All values of maximum zone-centre phonon frequency without LO shift, elastic constant C12, volume per atom and density in the table refer to 18 crystals of space group F-43m and were computed with UPET 0.3.1 at the PET-MAD-S 1.6 level.

| crystal | max. phonon at Γ, no LO shift (cm⁻¹) | C12 (GPa) | volume per atom (Å³) | density (g/cm³) |
|---|---|---|---|---|
| CuAgPdBi | 116.2 | 100.1 | 18.0 | 11.215 |
| GaAgAu2 | 119.4 | 101.4 | 17.3 | 13.720 |
| BaLaAg4 | 147.5 | 43.5 | 24.2 | 8.095 |
| KGaIn2 | 172.3 | 22.9 | 26.8 | 5.235 |
| Mg2TlCd | 186.7 | 41.8 | 23.5 | 6.452 |
| Sc2AuSn | 188.2 | 102.7 | 20.9 | 8.047 |
| Mg2ZnTl | 212.4 | 48.9 | 21.4 | 6.167 |
| TiGaAgPd | 224.9 | 133.6 | 15.6 | 8.844 |
| Mg2AuSn | 232.5 | 63.9 | 20.6 | 7.348 |
| CaLiTl2 | 239.2 | 33.6 | 25.3 | 7.470 |
| LiCdAuSn | 256.3 | 67.3 | 19.0 | 9.497 |
| Li2HgSn | 277.6 | 40.9 | 19.5 | 7.110 |
| ScTiIr4 | 291.1 | 192.5 | 16.2 | 14.719 |
| CaLiGa2 | 292.4 | 39.5 | 18.9 | 4.099 |
| TiAlRuW | 307.4 | 191.2 | 14.8 | 10.057 |
| LiMgAgSn | 316.8 | 54.0 | 18.6 | 5.754 |
| Zn4WO7 | 799.0 | 142.1 | 12.9 | 5.964 |
| CsNaGeH6 | 1721.3 | 18.9 | 16.1 | 2.680 |

Among the crystals in the table, ScTiIr4 has the highest elastic constant C12 (192.5 GPa), whereas CsNaGeH6 has the lowest (18.9 GPa). Across the table, the elastic constant C12 generally follows the density: where the density is higher, the elastic constant C12 is usually higher too. Not all pairs follow the trend. For BaLaAg4, the density is higher than for Zn4WO7 (8.095 g/cm³ against 5.964 g/cm³), while the elastic constant C12 of BaLaAg4 (43.5 GPa) is lower than that of Zn4WO7 (142.1 GPa). A mean elastic constant C12 of 172.4 GPa is found for the 3 crystals that contain titanium, against 61.4 GPa for the remaining crystals.